The table below lists the formation energy, volume per atom and band gap of 12 crystals that contain selenium, as calculated with HSE06 in VASP.

```
crystal,structure,formation energy (eV/atom),volume per atom (Å³),band gap (eV)
Ga2Se3,Cc,-0.7034,25.34,2.144
Al3InAg4Se8,C2,-0.7175,25.58,1.905
CaMgInAgSe4,I-4,-1.1091,29.43,2.312
Ge4Te3Se,Pm,-0.0767,26.62,0.635
PtSe,P4_2/m,-0.5086,19.64,0.974
ZrSiSe4,I4_1/amd,-0.8863,24.72,1.593
GaAgHg2Se2S2,Fmm2,-0.4254,25.53,0.908
Na4TiZn2SnSe6S2,Cm,-0.9788,25.02,1.627
Cd5HgSe6,P31m,-0.6787,29.13,1.262
Pb8TeSe3S4,Pm,-0.5511,28.55,0.749
Ag2HgSiTe3Se,Cm,-0.2401,30.28,0.871
LaAuSe2,Pnnm,-1.4656,28.79,2.310
```

There is a tendency for band gap and formation energy to run in opposite directions: a larger band gap generally comes with a lower formation energy. The tendency has exceptions. One is Ga2Se3, which has a larger band gap than ZrSiSe4 (2.144 eV against 1.593 eV) but a formation energy of -0.7034 eV/atom, higher than the -0.8863 eV/atom of ZrSiSe4.

A similar departure is seen with GaAgHg2Se2S2 and Pb8TeSe3S4. The band gap of GaAgHg2Se2S2 is larger than that of Pb8TeSe3S4, 0.908 eV against 0.749 eV, but its formation energy, -0.4254 eV/atom, is higher than that of Pb8TeSe3S4, which is -0.5511 eV/atom. Of all the crystals listed, Ge4Te3Se has the highest formation energy (-0.0767 eV/atom) and LaAuSe2 the lowest (-1.4656 eV/atom). Averaged over the 3 crystals that contain tellurium, the formation energy is -0.2893 eV/atom. Over the remaining crystals it is -0.8304 eV/atom.